Crystals of space group Pm-3m, calculated phonon-limited resistivity at 300 K, density of states near the Fermi level and electron mean free path at 300 K

The table lists the phonon-limited resistivity at 300 K, density of states near the Fermi level and electron mean free path at 300 K of 11 crystals of space group Pm-3m, calculated with r2SCAN in the unnamed plane-wave code.

| crystal | resistivity from phonons at 300 K (μΩ cm) | DOS within 0.2 eV of the Fermi level (states/eV per atom) | electron mean free path at 300 K (nm) |
|---|---|---|---|
| La3ScN | 45 | 1.029 | 3 |
| Sr3MgO | 43 | 0.700 | 6 |
| Zr4O | 20 | 0.689 | 6 |
| La3GaO | 29 | 0.600 | 6 |
| Y3AlO | 31 | 0.579 | 5 |
| Ti3AlB | 43 | 0.554 | 4 |
| La3InN | 41 | 0.430 | 7 |
| Ti4CN3 | 17 | 0.368 | 5 |
| Mg3InC | 10 | 0.305 | 13 |
| Zr4BN3 | 23 | 0.300 | 6 |
| Hf3CuN4 | 15 | 0.286 | 7 |

The highest density of states near the Fermi level in the table belongs to La3ScN, at 1.029 states/eV per atom. The lowest density of states near the Fermi level belongs to Hf3CuN4, at 0.286 states/eV per atom. The density of states near the Fermi level is mostly higher where the phonon-limited resistivity at 300 K is higher, though not in every case. The tendency does not hold for La3InN and Zr4O. Although La3InN has the higher phonon-limited resistivity at 300 K, 41 μΩ cm compared with 20 μΩ cm, its density of states near the Fermi level of 0.430 states/eV per atom is lower than the 0.689 states/eV per atom of Zr4O. Crystals that contain lanthanum, 3 in number, average a density of states near the Fermi level of 0.686 states/eV per atom. The rest average 0.473 states/eV per atom.